Calculated values of distance to the site's neighbours and substitution energy for arsenic-doped crystals that contain silicon

The following table contains the calculated distance to the site's neighbours and substitution energy for 7 arsenic-doped crystals that contain silicon. All values were obtained with MACE-MPA-0 in MACE.

```
crystal      crystal structure                      defect  mean distance to neighbours (Å)  substitution energy (eV)
YSi2                  I4_1/amd  As-doped, cell of 30 atoms                             2.44                     0.068
Si5Ge2C                    I-4  As-doped, cell of 32 atoms                             2.45                    -0.205
Si3Ge                    P-4m2  As-doped, cell of 32 atoms                             2.45                     0.139
Si3Ge5                   P-43m  As-doped, cell of 32 atoms                             2.51                     0.001
SiGe3                    P-4m2  As-doped, cell of 32 atoms                             2.51                     0.046
Zr4Pt3RuSi4                 Pm  As-doped, cell of 24 atoms                             2.72                     0.449
TiSiGe                    F222  As-doped, cell of 36 atoms                             2.77                    -0.023
```

A comparison of the distance to the site's neighbours with the substitution energy revealed no systematic connection for these crystals. The distance to the site's neighbours ranged from 2.44 Å for As-doped YSi2 to 2.77 Å for As-doped TiSiGe. The crystals As-doped YSi2 and As-doped Si5Ge2C had nearly the same distance to the site's neighbours (2.44 Å and 2.45 Å) but clearly different values of substitution energy (0.068 eV and -0.205 eV). Only neutral defects were considered, with energies referenced to exchange of atoms with the pure elements.